The following table gives the density and mean nearest-neighbour distance of 15 crystals of three elements. The values are results of SevenNet-l3i5 calculations carried out in SevenNet. The mean atomic mass is not a calculated result. It follows directly from the chemical formula.

| crystal | mean atomic mass (u) | density (g/cm³) | mean nearest-neighbour distance (Å) |
|---|---|---|---|
| CdHg3Te4 (R3m) | 153.1 | 6.904 | 2.8788 |
| Bi2SbAs3 (Cm) | 127.4 | 7.131 | 2.7103 |
| Pt4Si3Ge (R3m) | 117.2 | 12.657 | 2.5148 |
| OsAsS (P2_1/c) | 99.1 | 9.830 | 2.3678 |
| Co2Ni5Pt (P4/mmm) | 75.8 | 10.965 | 2.4994 |
| Zn2TeS (Cm) | 72.6 | 4.849 | 2.4615 |
| MnAlNi2 (P4/mmm) | 49.8 | 6.887 | 2.5181 |
| Fe2Co2N (P4/mmm) | 48.7 | 7.841 | 2.0075 |
| LaAlO3 (I4/mcm) | 42.8 | 6.380 | 2.0425 |
| ZrNbO4 (P4/mmm) | 41.4 | 6.189 | 2.2009 |
| Co2CS (Pmn2_1) | 40.5 | 6.081 | 1.9556 |
| Cr2AlC (P6_3/mmc) | 35.7 | 5.338 | 2.1386 |
| AlGa3O6 (R32) | 33.2 | 5.675 | 1.9212 |
| Si8GeC (R3m) | 30.9 | 2.741 | 2.2280 |
| Ca4Al6O13 (I-43m) | 23.1 | 2.519 | 1.8846 |

The density and the mean atomic mass broadly go together: crystals whose density is higher mostly have a higher mean atomic mass. The tendency fails for Co2Ni5Pt relative to CdHg3Te4: the density is higher for Co2Ni5Pt (10.965 g/cm³, as against 6.904 g/cm³), whereas the mean atomic mass is lower (75.8 u, as against 153.1 u). CdHg3Te4 has heavier atoms than Co2Ni5Pt, yet it is less dense. The reason is that each atom occupies more space, 36.8 Å³ as opposed to 11.5 Å³. A further exception is ZrNbO4: its density of 6.189 g/cm³ is higher than the 4.849 g/cm³ of Zn2TeS, yet its mean atomic mass of 41.4 u is lower than the 72.6 u of Zn2TeS. Density is mean atomic mass over volume per atom, so the larger volume per atom of Zn2TeS (24.9 Å³ against 11.1 Å³ for ZrNbO4) accounts for its lower density, even though its atoms are heavier. The 3 crystals that contain carbon have a mean density of 4.720 g/cm³, the remainder one of 7.319 g/cm³.